### Crystals of space group P2_1/m that contain sulfur and their mean nearest-neighbour distance, lattice parameter b and formation energy

The table below covers 8 crystals of space group P2_1/m that contain sulfur. The mean nearest-neighbour distance, lattice parameter b and formation energy in it were calculated with PET-MAD-S 1.6+D3(BJ), using UPET.

| crystal | mean nearest-neighbour distance (Å) | b (Å) | formation energy (eV/atom) |
|---|---|---|---|
| HfS2 | 2.555 | 3.7642 | -1.848 |
| Mo2SeS3 | 2.423 | 3.2006 | -0.990 |
| W2SeS3 | 2.423 | 3.2071 | -0.913 |
| Mo2TeS3 | 2.447 | 3.2425 | -0.849 |
| Mo2TeSe2S | 2.491 | 3.3200 | -0.706 |
| In2SeS | 2.602 | 4.0619 | -0.695 |
| SnSeS | 2.615 | 3.7458 | -0.514 |
| Sb2SeSI2 | 2.740 | 4.1156 | -0.511 |

If you sort by mean nearest-neighbour distance, you'll see that the lattice parameter b mostly goes up along with it, so a larger mean nearest-neighbour distance tends to come with a larger lattice parameter b. If you compare SnSeS with HfS2, it goes against the trend. SnSeS has the larger mean nearest-neighbour distance (2.615 Å against 2.555 Å), and still its lattice parameter b (3.7458 Å) is smaller than that of HfS2 (3.7642 Å).

For lattice parameter b, the two ends are Sb2SeSI2 at 4.1156 Å and Mo2SeS3 at 3.2006 Å. For the lattice parameter b, the 3 crystals that contain molybdenum give a mean of 3.2544 Å, and all the others a mean of 3.7789 Å.